### Crystals that contain gallium: minimum direct gaps

The table lists minimum direct gaps for 12 crystals that contain gallium, calculated with mBJ in VASP. The underlying structures come from a prior relaxation with PBEsol. The mean atomic mass is not a calculated result but follows from the formula.

```
crystal	mean atomic mass (u)	minimum direct gap (eV)
AlGaIn2Sb4 (P-4m2)	101.67	0.786
Mg3AlGaO6 (R3m)	24.15	5.206
YSc5GaN7 (Cm)	34.39	1.899
AlGa4As5 (I-4)	68.05	1.809
AlGaCu2O4 (P-3m1)	35.97	2.962
Al2GaF9 (P4/mmm)	24.56	9.541
Ga3InO6 (R-3)	42.00	4.211
ScGaN2 (Pna2_1)	35.67	4.251
Al3GaIn2N6 (Cm)	38.70	2.560
SrGa2O4 (Cc)	41.58	5.180
AlGa3O6 (Cm)	33.21	4.873
Ga2O3 (P-3m1)	37.49	4.524
```

The minimum direct gap is largest for Al2GaF9, at 9.541 eV, and smallest for AlGaIn2Sb4, at 0.786 eV. Where the mean atomic mass is higher, the minimum direct gap is mostly smaller.

SrGa2O4 departs from this. Its mean atomic mass is higher than that of YSc5GaN7 (41.58 u against 34.39 u), yet its minimum direct gap is larger (5.180 eV against 1.899 eV). Similar mean atomic mass does not mean similar minimum direct gap: Mg3AlGaO6 and Al2GaF9 have 24.15 u and 24.56 u, but 5.206 eV and 9.541 eV.